# A table of calculated maximum zone-centre phonon frequency without LO shift, minimum optical phonon frequency and density for crystals that contain cadmium

Using the unnamed code and r2SCAN+D4, we determined the maximum zone-centre phonon frequency without LO shift, minimum optical phonon frequency and density of 16 crystals that contain cadmium. The table summarizes these results. Values of the mean atomic mass were taken from the formula of each crystal rather than from the calculations.

| crystal | max. phonon at Γ, no LO shift (cm⁻¹) | min. optical phonon at Γ (cm⁻¹) | mean atomic mass (u) | density (g/cm³) |
|---|---|---|---|---|
| CdHg3Te4 (P-4m2) | 145.95 | 15 | 153 | 7.258 |
| SrZnCdAs2 (P3m1) | 192.13 | 63 | 83 | 5.753 |
| Cd2SeS (P4/mmm) | 208.53 | 44 | 84 | 6.522 |
| Cd4SeS3 (P-43m) | 280.63 | 48 | 78 | 5.004 |
| CdHgS2 (R3m) | 294.87 | 28 | 94 | 6.161 |
| Mg3Zn2CdSe6 (P31m) | 297.10 | 50 | 66 | 4.340 |
| Cd4SeS3 (P3m1) | 297.62 | 19 | 78 | 5.003 |
| CdS (wurtzite) | 300.07 | 41 | 72 | 4.777 |
| CdF2 (fluorite) | 316.08 | 228 | 50 | 6.430 |
| ZnCd2S3 (Imm2) | 318.79 | 51 | 64 | 4.647 |
| MgZnCd2S4 (Pm) | 344.10 | 42 | 55 | 4.005 |
| Mg3Zn2CdSe3S3 (P31m) | 347.46 | 65 | 54 | 3.833 |
| RbCdF3 (cubic perovskite) | 429.45 | 70 | 51 | 4.948 |
| Ca2CdO3 (P-3m1) | 509.67 | 112 | 40 | 4.979 |
| SrCd2O3 (Immm) | 566.23 | -127 | 60 | 6.744 |
| In2CdO4 (spinel) | 608.82 | 85 | 58 | 6.976 |

The highest minimum optical phonon frequency in the table was found for CdF2, at 228 cm⁻¹, and the lowest for SrCd2O3, at -127 cm⁻¹. A higher mean atomic mass was, as a rule, accompanied by a lower minimum optical phonon frequency. The comparison of SrZnCdAs2 with SrCd2O3 ran counter to this: a mean atomic mass of 83 u against 60 u came with a minimum optical phonon frequency of 63 cm⁻¹ against -127 cm⁻¹, so the minimum optical phonon frequency of SrZnCdAs2 was higher. For CdF2 and RbCdF3, the mean atomic mass was almost equal (50 u against 51 u), whereas the minimum optical phonon frequency differed clearly (228 cm⁻¹ against 70 cm⁻¹). Phonon frequencies were tabulated with imaginary values shown as negative. A negative value was read as evidence that the structure was unstable in this form.